Table of density and volume per atom for crystals of the WC type

The table below lists density and volume per atom for 6 crystals of the WC type, calculated with r2SCAN in VASP.

| crystal | density (g/cm³) | volume per atom (Å³) |
|---|---|---|
| TaN | 14.96 | 10.8 |
| MoP | 7.30 | 14.4 |
| PdMo | 11.15 | 15.1 |
| CuPb | 10.41 | 21.6 |
| AlSn | 4.90 | 24.7 |
| NaLa | 3.68 | 36.5 |

The highest density in the table belongs to TaN (14.96 g/cm³), the lowest to NaLa (3.68 g/cm³). Crystals with a larger volume per atom tend to have a lower density, though not in every case. The tendency does not hold for PdMo and MoP. Although PdMo has the larger volume per atom, 15.1 Å³ compared with 14.4 Å³, its density of 11.15 g/cm³ is higher than the 7.30 g/cm³ of MoP. The higher density of PdMo compared with MoP is explained by atomic mass alone. Its atoms weigh 101.19 u on average, against 63.46 u for MoP, and this outweighs its larger volume per atom, because density is mean atomic mass over volume per atom.